### Table of defect formation energy and outward shift of the neighbours for point defects in crystals that contain aluminium

The following entries cover 9 point defects in crystals that contain aluminium. Their defect formation energy and outward shift of the neighbours are calculated values, obtained with PET-OMAD-S in UPET.

```
crystal      crystal structure                                                                         defect  defect formation energy (eV)  mean outward shift of neighbours (Å)
MgAl2Cu                   Cmcm                                                   Mg vacancy, cell of 31 atoms                           1.3                                -0.025
AlGa2As3                  Imm2                    Ga-on-As antisite (next to 1 Al and 3 Ga), cell of 30 atoms                           2.2                                -0.013
Sc3AlN4                   Pmmm  Sc-on-Al antisite, +0.75% biaxial strain in the (100) plane, cell of 32 atoms                          -2.0                                 0.055
Ti2AlN                    Cmcm        Al vacancy, −0.5% biaxial strain in the (10-10) plane, cell of 31 atoms                           2.8                                -0.008
SrCaZr2Al8                 R3m             Al-on-Zr antisite (next to 12 Al, 1 Sr and 3 Zr), cell of 36 atoms                           1.9                                 0.011
Al4Cu                     Immm                           Al vacancy (next to 8 Al and 4 Cu), cell of 34 atoms                           0.5                                -0.063
Ti2NbAl9                  C2/m                                     Al vacancy (site 2 of 4), cell of 23 atoms                           2.4                                -0.033
AlTc2                   I4/mmm                                                   Al vacancy, cell of 26 atoms                           3.3                                -0.008
Ti3Al3Si2C4               P3m1                                     Al vacancy (site 2 of 3), cell of 47 atoms                           4.1                                 0.036
```

At one end of the range stands the Al vacancy in Ti3Al3Si2C4, with a defect formation energy of 4.1 eV. At the other stands the Sc-on-Al antisite in Sc3AlN4, with -2.0 eV. No consistent connection between the defect formation energy and the outward shift of the neighbours can be seen among these crystals. Crystals that contain titanium, 3 in number, show a mean defect formation energy of 3.1 eV, compared with 1.2 eV for the rest.